For 8 crystals that contain hafnium I ran vdW-DF-cx calculations in VASP. The table gives the resulting band gaps. The geometries come from an earlier PBE+D3(BJ) relaxation. The mean atomic mass column comes straight from the formula.

| crystal | mean atomic mass (u) | band gap (eV) |
|---|---|---|
| HfWSeS3 (P3m1) | 89.58 | 0.00 |
| ZrHf2SnS8 (P2/m) | 68.62 | 0.00 |
| HfTe2 (CdI2 type) | 144.56 | 0.00 |
| HfWSe2S2 (P3m1) | 97.40 | 0.00 |
| HfGeTe4 (Cmc2_1) | 126.92 | 0.15 |
| ZrHf2S6 (C2/m) | 71.17 | 0.73 |
| HfTiN2Cl2 (P2_1/m) | 54.21 | 1.08 |
| HfTiCl8 (P2) | 51.00 | 2.35 |

Crystals with a higher mean atomic mass mostly have a smaller band gap. HfGeTe4 and ZrHf2SnS8 go against this. HfGeTe4 has the higher mean atomic mass (126.92 u against 68.62 u), yet its band gap is larger: 0.15 eV against 0.00 eV. Some of these crystals exist only on paper. Whether all of them can be made is not something these calculations show.